Below you'll find the mean nearest-neighbour distance and density of states near the Fermi level of 10 crystals that contain palladium. Everything was calculated in VASP at the r2SCAN level.

| crystal | structure | mean nearest-neighbour distance (Å) | DOS within 0.2 eV of the Fermi level (states/eV per atom) |
|---|---|---|---|
| ZnPdO2 | R-3m | 1.95 | 0.661 |
| NiPd | R-3m | 2.62 | 0.569 |
| SrPd2GeAs | I4mm | 2.69 | 0.453 |
| NbPdW2Si5 | Cm | 2.58 | 0.413 |
| TiPdTe2S2 | P2/m | 2.53 | 0.405 |
| Sr2InPd2 | C2/c | 2.94 | 0.373 |
| Al3CuPd3Pt | P4mm | 2.60 | 0.310 |
| CoPd3Si2Ge2 | Pm | 2.40 | 0.280 |
| PdPt2RuSi4 | Pm | 2.42 | 0.242 |
| BaPdSe3 | P6_3/mmc | 2.72 | 0.205 |

Of all the crystals listed, ZnPdO2 comes out with the highest density of states near the Fermi level, 0.661 states/eV per atom, while BaPdSe3 has the lowest, 0.205 states/eV per atom. Between density of states near the Fermi level and mean nearest-neighbour distance there's no clear relation in this table.